Listed below are 9 crystals of four elements. Their density and formation energy were calculated in VASP with PBE.

```
crystal     structure  density (g/cm³)  formation energy (eV/atom)
Sc3Al2InN6       P3m1            3.980                      -1.195
Cs4InTl3I8      P-3m1            4.512                      -1.167
ZnCd3SeS3         R3m            4.728                      -0.653
TiGeSnC          Pmm2            5.296                       0.360
Sr2NbSnO6       Fm-3m            5.471                      -2.445
LuAlCdC2        P-4m2            6.910                       0.425
Hf2TiTaO8        P2/m            8.153                      -3.169
Ta3NbC2N2        P3m1           10.450                      -0.368
ZrHfWN3          P3m1           12.143                      -1.109
```

The highest density belongs to ZrHfWN3 at 12.143 g/cm³, the lowest density to Sc3Al2InN6 at 3.980 g/cm³. Density shows no clear dependence on formation energy among these crystals. Crystals that contain nitrogen (3 of them) average 8.858 g/cm³ in density, against 5.845 g/cm³ for the others.